The following table contains calculated values of the formation energy and density for 12 crystals that contain cadmium. The calculations were performed in VASP with PBEsol. The values of mean atomic mass were taken from the formulas and are not outputs of the calculations.

```
crystal         structure  formation energy (eV/atom)  density (g/cm³)  mean atomic mass (u)
CdNi2Si          P6_3/mmc                      −0.301             7.85                  64.5
ZnCd3SeS3              Cm                      −0.627             4.97                  72.2
CdNi2Ru           Heusler                       0.319            10.34                  82.7
BeCd5                 R32                       0.230             8.36                  95.2
Nb3Cd               Pm-3n                       0.167             9.07                  97.8
BeCd2Te3             P3m1                      −0.288             5.68                 102.8
Zn2CdHg5Se4S4        Amm2                      −0.355             6.92                 105.6
ZnCd5Te4Se2          P3m1                      −0.421             5.76                 108.0
ZnCd4HgTe3Se3          Cm                      −0.400             6.12                 111.3
Cd2PbSe3            I-4m2                      −0.436             5.87                 111.5
CdTe               P6_3mc                      −0.377             5.82                 120.0
Cd2SnPb5Te6Se2       Fmmm                      −0.357             7.89                 143.9
```

- The density ranges from 4.97 g/cm³ for ZnCd3SeS3 to 10.34 g/cm³ for CdNi2Ru.
- The data indicate that density and formation energy tend to increase together. A higher density is mostly accompanied by a higher formation energy.
- The tendency is not followed by ZnCd4HgTe3Se3 and BeCd2Te3. Here ZnCd4HgTe3Se3 has the higher density, 6.12 g/cm³ compared with 5.68 g/cm³, while its formation energy of −0.400 eV/atom is lower than the value of −0.288 eV/atom for BeCd2Te3.
- Separating the 4 crystals that contain zinc from the rest gives mean densities of 5.94 g/cm³ and 7.61 g/cm³, respectively.

It should be kept in mind that these calculations do not show whether every crystal listed can be made. Some are known only on paper.